Calculations with SevenNet-0 in SevenNet 0.13.0 gave the maximum zone-centre phonon frequency without LO shift and bulk modulus of the 21 crystals of space group Cmmm that contain oxygen listed here.

| crystal | max. phonon at Γ, no LO shift (cm⁻¹) | bulk modulus (GPa) |
|---|---|---|
| TiSiO4 | 843.22 | 239.6 |
| SiSn2CO8 | 2297.50 | 89.5 |
| TiCrO4 | 661.45 | 179.5 |
| GeSnTe2O2 | 541.87 | 64.9 |
| TiIrO4 | 712.00 | 221.4 |
| NbRuO4 | 617.59 | 219.4 |
| NbSnO4 | 653.05 | 182.4 |
| Sn3PbO8 | 664.75 | 151.3 |
| Re2MoO9 | 728.30 | 163.0 |
| MoTe2O9 | 849.85 | 133.7 |
| Cr2SO9 | 806.58 | 117.0 |
| Cr2MoO9 | 599.79 | 115.2 |
| SnTeO4 | 648.69 | 154.9 |
| HfNbO4 | 650.27 | 207.2 |
| NaLiTa2O6 | 882.72 | 138.8 |
| TaNbO4 | 601.29 | 214.7 |
| TaSO | 559.08 | 192.7 |
| TaSeO | 507.99 | 144.5 |
| Ba2Br2O | 338.96 | 30.7 |
| TaV2MoO8 | 672.71 | 183.8 |
| NbSO | 496.44 | 165.8 |

Comparing maximum zone-centre phonon frequency without LO shift with bulk modulus for these crystals gave no clear tendency in either direction. Of the entries, 3 contain titanium. Their mean bulk modulus was 213.5 GPa, compared with 148.3 GPa for the others. At 239.6 GPa, TiSiO4 showed the highest bulk modulus of the table. Ba2Br2O showed the lowest bulk modulus, at 30.7 GPa.